We calculated the density and mean nearest-neighbour distance of 20 crystals of three elements with PBEsol in VASP, and the table summarizes the results. Unlike the other columns, the mean atomic mass follows from the chemical formula and needs no calculation.

```
crystal                    density (g/cm³)  mean nearest-neighbour distance (Å)  mean atomic mass (u)
GaGeN2 (P6_3/mmc)                      6.0                                1.856                 42.59
Mn2NCl (P-4m2)                         4.7                                1.985                 39.83
GaCo3N (Pm-3m)                         8.6                                2.001                 52.11
YAl2N3 (Immm)                          4.9                                2.067                 30.82
MgSn3O4 (P-1)                          5.4                                2.093                 55.55
TaVCo4 (F-43m)                        11.2                                2.436                 77.94
Ti2PdSi2 (P4/mbm)                      5.9                                2.441                 51.66
Al6SbAs5 (Cm)                          3.8                                2.473                 54.86
Fe5Ni4Pt (P4/mmm)                     10.3                                2.489                 70.91
LaAlS3 (cubic perovskite)              4.4                                2.502                 52.41
Al4Pt3Rh (R3)                         11.6                                2.551                 99.51
Cd3HgS4 (Cmmm)                         6.8                                2.585                 83.26
MnGa2Cu (P4/mmm)                       8.3                                2.601                 64.48
Al5Sb4As (R3m)                         4.1                                2.605                 69.69
W3Si4Ge2 (Cm)                         10.8                                2.606                 89.90
TaNbRh6 (P4/mmm)                      13.0                                2.719                111.41
YScIr4 (F-43m)                        14.7                                2.769                150.46
Ag3Au5Sn8 (C2/m)                      10.4                                2.808                141.13
LaInPd2 (P6_3/mmc)                     9.1                                2.834                116.64
SrTaTe3 (P6_3/mmc)                     7.2                                2.963                130.27
```

Crystals with a higher mean atomic mass mostly have a larger mean nearest-neighbour distance as well, though this is a tendency and not a strict rule. TaVCo4 and LaAlS3 go against this trend. TaVCo4 has the higher mean atomic mass of the two (77.94 u against 52.41 u), yet its mean nearest-neighbour distance (2.436 Å) is smaller than that of LaAlS3 (2.502 Å). Although the mean atomic mass of GaCo3N (52.11 u) is close to that of LaAlS3 (52.41 u), their mean nearest-neighbour distances differ clearly, at 2.001 Å and 2.502 Å.